Computed density of states near the Fermi level and Fermi velocity for crystals that contain niobium

This table collects LAK results for the density of states near the Fermi level and Fermi velocity of 10 crystals that contain niobium. I performed the calculations with VASP 6.6.1. For the crystal structures, I relied on a prior relaxation performed with PBE. Unlike the other columns, the mean atomic mass requires no calculation and is derived from the formula alone.

| crystal | structure | DOS within 0.2 eV of the Fermi level (states/eV per atom) | mean atomic mass (u) | mean Fermi velocity (×10⁵ m/s) |
|---|---|---|---|---|
| NbW2 | Fmmm | 0.43 | 153.5 | 7.9 |
| TaNb2 | Fmmm | 1.32 | 122.3 | 4.9 |
| NbNiWMo | F-43m | 1.09 | 107.8 | 2.9 |
| YHfNbAl | Pmm2 | 1.06 | 96.8 | 2.8 |
| HfNbN2 | R-3m | 0.32 | 74.9 | 8.5 |
| HfNbN2 | P4/mmm | 0.45 | 74.9 | 8.0 |
| NbMoN2 | P-6m2 | 0.47 | 54.2 | 4.6 |
| NbMoN2 | R-3m | 0.67 | 54.2 | 5.3 |
| NbCrN2 | P-6m2 | 0.50 | 43.2 | 1.8 |
| TiNbN2 | R-3m | 0.41 | 42.2 | 7.3 |

A higher Fermi velocity mostly goes along with a lower density of states near the Fermi level in this set. An exception: TaNb2 has a higher Fermi velocity than NbCrN2 (4.9 ×10⁵ m/s against 1.8 ×10⁵ m/s), yet its density of states near the Fermi level of 1.32 states/eV per atom is higher than the 0.50 states/eV per atom of NbCrN2.